### Crystals that contain germanium compared by band gap, density and effective electron mass

Using VASP 6.6.1 at the r2SCAN level, we have calculated the band gap, density and effective electron mass of 7 crystals that contain germanium, and the table below sets them side by side. The mean atomic mass in the table is not a result of the calculations but follows directly from the formula.

```
crystal      structure  band gap (eV)  density (g/cm³)  electron mass (mₑ)  mean atomic mass (u)
GeO2          P6_3/mmc           3.65            2.788                 0.3                    35
GeSnO4           P-6m2           2.81            2.878                 0.3                    43
SiGeP2O           P2_1           1.50            3.096                 0.4                    36
SrGeTeS6          P312           0.42            3.551                 0.3                    53
Mg4SiGeO8         P3m1           4.74            3.629                 0.4                    23
ZrGeC2             R3m           1.47            5.440                 0.4                    47
Ge4PbTe2Se3        R3m           0.61            6.194                 0.2                    99
```

In the table, Mg4SiGeO8 has the largest band gap and SrGeTeS6 the smallest, with values of 4.74 eV and 0.42 eV respectively. On the whole, crystals with a higher mean atomic mass tend to have a smaller band gap, although the trend is not without exceptions. Looking closely, GeSnO4 and SiGeP2O do not fit the pattern. The mean atomic mass is 43 u for GeSnO4 and 36 u for SiGeP2O, while the band gap is 2.81 eV for GeSnO4 and 1.50 eV for SiGeP2O, so the band gap of GeSnO4 is larger. Among the crystals, 4 contain oxygen. Their band gap averages 3.17 eV, and that of the others averages 0.83 eV.